Minimum direct gap and electron affinity of films that contain aluminium

The table gives calculated values of the minimum direct gap and electron affinity for 9 films that contain aluminium. The calculations were done in SIESTA with AM05. The crystal structures used here had been relaxed beforehand with a different method, PBE.

```
crystal	crystal structure	film	minimum direct gap (eV)	electron affinity (eV)
AlH3(11-20)	R-3c	9.0 Å	2.0	4.636
Ga3AlAs4(010)	Cm	4.1 Å	1.9	3.418
Al4GeO8(001)	C2/m	22.8 Å	1.8	4.810
Al2GaInN4(11-20)	P3m1	8.1 Å	1.3	3.982
Al2BiAs(11-20)	P3m1	8.6 Å	1.2	3.445
AlGa2InAs4(11-20)	R3m	10.3 Å	1.0	3.967
Al4SbAs2P(11-20)	R3m	10.2 Å	0.8	4.343
Al2In3P5(11-20)	R3m	6.1 Å	0.7	4.612
AlGaSbAs(11-20)	R3m	6.4 Å	0.4	4.618
```

In this table, there is no clear relation between the electron affinity and the minimum direct gap.